# Computed longitudinal speed of sound, transverse speed of sound and minimum optical phonon frequency of crystals of space group Amm2

The table lists the longitudinal speed of sound, transverse speed of sound and minimum optical phonon frequency of 8 crystals of space group Amm2, all calculated with PET-MAD-S 1.6 in UPET.

| crystal | longitudinal speed of sound (km/s) | transverse speed of sound (km/s) | min. optical phonon at Γ (cm⁻¹) |
|---|---|---|---|
| VInPb2O6 | 3.8 | 1.82 | 50.1 |
| Al2GaInSb4 | 4.0 | 2.22 | 33.2 |
| GeSn4C3 | 4.9 | 2.65 | 54.7 |
| Al4Sb3As | 4.8 | 2.66 | 46.6 |
| Al2Ga2SbAs3 | 4.9 | 2.81 | 50.7 |
| Al4SbAs3 | 5.3 | 3.05 | 57.6 |
| TiTaAl4 | 6.1 | 3.70 | 167.2 |
| LiBC5 | 11.2 | 6.71 | 235.7 |

Sorting the table by transverse speed of sound shows the longitudinal speed of sound increasing for the most part. A departure from this is found for Al4Sb3As and GeSn4C3. Although the transverse speed of sound of Al4Sb3As is higher (2.66 km/s versus 2.65 km/s), its longitudinal speed of sound is lower (4.8 km/s versus 4.9 km/s). The highest longitudinal speed of sound belongs to LiBC5 (11.2 km/s) and the lowest to VInPb2O6 (3.8 km/s).